The lattice parameter c, mean nearest-neighbour distance and formation energy given below for 7 crystals of the NiAs type that contain silicon were obtained from MACE-MPA-0 calculations performed with MACE. We note that the mean atomic mass follows from the composition and was not computed.

```
crystal,c (Å),mean atomic mass (u),mean nearest-neighbour distance (Å),formation energy (eV/atom)
SiC,4.9138,20,2.0853,0.6188
SiSn,7.0080,73,2.8549,0.4037
SiGe,6.0898,50,2.6390,0.3514
CaSi,8.9877,34,3.0533,-0.0340
CoSi,5.0753,44,2.3029,-0.3543
FeSi,6.7800,42,2.3187,-0.3718
NiSi,4.8602,43,2.3471,-0.3954
```

The formation energy ranges from -0.3954 eV/atom for NiSi to 0.6188 eV/atom for SiC. No clear relation between the formation energy and the lattice parameter c is apparent in this table.